Below are density and lattice parameter a of 8 crystals of space group R3m. The values come from Tersoff calculations run in LAMMPS 22 Jul 2025. Mean atomic mass follows directly from composition and needs no calculation.

```
crystal  mean atomic mass (u)  density (g/cm³)   a (Å)
Si3C                    24.07            2.770  3.3433
Si6C                    25.79            2.537  3.5773
Si3Ge5                  55.93            4.299  3.9400
Si6Ge                   34.45            2.807  3.8633
SiGe13                  69.45            5.142  3.9882
Si3Ge4                  53.54            4.143  3.9306
Si3Ge                   39.22            3.155  3.8800
Si7C                    26.08            2.504  3.6121
```

Of all entries, SiGe13 shows the largest lattice parameter a (3.9882 Å) and Si3C the smallest (3.3433 Å). Mean atomic mass and lattice parameter a put the crystals in an identical order. Averaged over the 3 crystals that contain carbon, lattice parameter a is 3.5109 Å. Over the remaining crystals it is 3.9204 Å.